**Survey of maximum atomic spin moment, defect formation energy and gap between filled and empty levels across point defects in crystals that contain vanadium**

The following 13 point defects in crystals that contain vanadium were calculated with PBE. The program was VASP. The table shows their maximum atomic spin moment, defect formation energy and gap between filled and empty levels.

```
crystal	crystal structure	defect	max. spin moment of an atom (μB)	defect formation energy (eV)	gap between filled and empty levels (eV)
Sr2ScVO6	I4/m	Sc-on-Sr antisite, cell of 30 atoms	0.554	-0.5	0.000
Li5VP2O9	I4/mcm	Li interstitial, cell of 35 atoms	2.207	-0.4	0.000
LiMgVO4	Cmcm	Mg interstitial, cell of 29 atoms	0.886	0.7	0.050
VF2	P4_2/mnm	H interstitial, cell of 25 atoms	2.687	1.1	0.496
Li4VSbO6	C2	O interstitial, cell of 37 atoms	1.797	1.7	0.150
TiVP4O14	P1	O interstitial, cell of 41 atoms	0.958	2.0	0.108
TaNbV2O10	Pm	O vacancy (site 8 of 8), cell of 27 atoms	1.109	2.4	0.064
NbVO5	Cm	O vacancy (next to 2 Nb and 1 V), cell of 27 atoms	0.887	2.9	0.207
Nb2VN3	Pmn2_1	N vacancy (next to 4 Nb and 2 V), cell of 23 atoms	0.399	4.0	0.000
V2Mn2O7	C2/m	O vacancy (2-fold site), cell of 32 atoms	4.261	4.0	0.000
VCoSi	half-Heusler	V-on-Co antisite, cell of 24 atoms	1.051	4.1	0.000
Li2V3MnO8	R3m	O vacancy (next to 1 Mn and 3 V), cell of 27 atoms	4.226	4.8	0.127
V2ZnO6	C2	Zn vacancy, cell of 35 atoms	0.152	6.2	0.000
```

The defect formation energy reaches its maximum for the Zn vacancy in V2ZnO6 and its minimum for the Sc-on-Sr antisite in Sr2ScVO6. The two values are 6.2 eV and −0.5 eV. The table gives no sign of a clear link between the defect formation energy and the gap between filled and empty levels.

We treat neutral defects only. The energies assume that atoms are exchanged with the pure elements.